We used GPAW with PBE0@PBE to calculate the band gaps of 20 crystals that contain indium. The table shows what came out. The geometries were relaxed first, using PBEsol, and then kept fixed for these calculations. The mean atomic mass in the table is not a calculated result, since it follows directly from the formula.

| crystal | structure | band gap (eV) | mean atomic mass (u) |
|---|---|---|---|
| Al3In5AsP7 | Cm | 2.64 | 59.2 |
| Ga2InN3 | Cmc2_1 | 2.80 | 49.4 |
| InF3 | R-3c | 7.11 | 43.0 |
| AlGaIn2As2P2 | Pm | 1.75 | 67.3 |
| Al2InAs3 | I-4m2 | 2.41 | 65.6 |
| AlGa2InP4 | I-42m | 2.94 | 50.6 |
| GaInTl2F6 | Fm-3m | 3.52 | 70.7 |
| Al2GaInS6 | Pm | 3.31 | 43.1 |
| Ga3InO6 | Pc | 4.22 | 42.0 |
| AlGaIn2S6 | R3 | 2.59 | 51.9 |
| LiInS2 | Pna2_1 | 4.02 | 46.5 |
| AlInAs2 | R3m | 1.88 | 72.9 |
| GaInN2 | P-4m2 | 1.97 | 53.1 |
| InAgO2 | R-3m | 2.27 | 63.7 |
| ZnIn4CdO8 | F-43m | 3.38 | 54.6 |
| GaInO3 | R3c | 4.00 | 46.5 |
| Al3In2BN6 | Cm | 3.37 | 33.8 |
| AlGaInN3 | Cc | 3.52 | 42.3 |
| MgGa2In2CdO8 | Pm | 3.54 | 45.3 |
| In7As3P4 | Cm | 1.47 | 82.3 |

Most of the time, the crystals whose band gap is larger are the ones whose mean atomic mass is lower. One case that goes against this is GaInTl2F6 compared with AlGaIn2S6. With a band gap of 3.52 eV against 2.59 eV, GaInTl2F6 has the larger band gap, but its mean atomic mass of 70.7 u is higher than the 51.9 u of AlGaIn2S6. On average, the band gap is 2.03 eV for the 5 crystals that contain arsenic and 3.50 eV for the rest. ZnIn4CdO8 and Al3In2BN6 have nearly the same band gap (3.38 eV and 3.37 eV), but their mean atomic masses are clearly different (54.6 u and 33.8 u).